The table lists the density and volume per atom of 7 crystals that contain oxygen, calculated with PET-MAD-S 1.6 in UPET 0.3.1.

```
crystal     structure  density (g/cm³)  volume per atom (Å³)
MgZn2O3         I-4m2              4.8                11.803
HfTi2Pb3O9       Cmmm              8.9                12.893
MgSiO3           C2/c              3.1                10.762
WTeO6            Cmmm              5.7                14.715
Na2MgC2O6         R-3              2.8                10.349
BeO          wurtzite              3.0                 6.847
Sr2MgWO6         I4/m              6.4                12.365
```

With some exceptions, the crystals with a higher density are also those with a larger volume per atom. An exception is HfTi2Pb3O9: its density is higher than that of WTeO6 (8.9 g/cm³ against 5.7 g/cm³), yet its volume per atom is smaller (12.893 Å³ against 14.715 Å³). Densities follow from the mean atomic mass and the volume per atom: their quotient, with mass in u and volume in Å³, times 1.6605 yields g/cm³.